Table of densities of states at the Fermi level for crystals of space group R3m

The densities of states at the Fermi level given here for 15 crystals of space group R3m are calculated values, obtained with PBEsol in VASP. The mean atomic mass follows from the composition and is therefore not a calculated result.

```
crystal     DOS at the Fermi level (states/eV per atom)  mean atomic mass (u)
GaInSbAs                                           0.10                    95
ZrTaNbVC4                                          0.42                    58
Be2Pb2As3P                                         0.12                    86
Al2BiP                                             0.03                    73
GePb2C                                             0.26                   125
InBP2                                              0.09                    47
In2SbAs                                            0.02                   107
GaInSb2                                            0.01                   107
CoPt3Sn4                                           0.51                   140
LaPrCF                                             2.49                    78
GaInBi2                                            0.12                   151
BeGeAs2                                            0.05                    58
Si2GeC                                             0.23                    35
LaYCF                                              0.39                    65
GeSn2C                                             0.18                    81
```

The highest density of states at the Fermi level in the table is found for LaPrCF (2.49 states/eV per atom), the lowest for GaInSb2 (0.01 states/eV per atom). No clear relation between the density of states at the Fermi level and the mean atomic mass is apparent in this table. The 6 crystals that contain carbon have a mean density of states at the Fermi level of 0.66 states/eV per atom, against 0.12 states/eV per atom for the remaining ones. It cannot be concluded from these calculations that all of the crystals can be made. Some exist only on paper.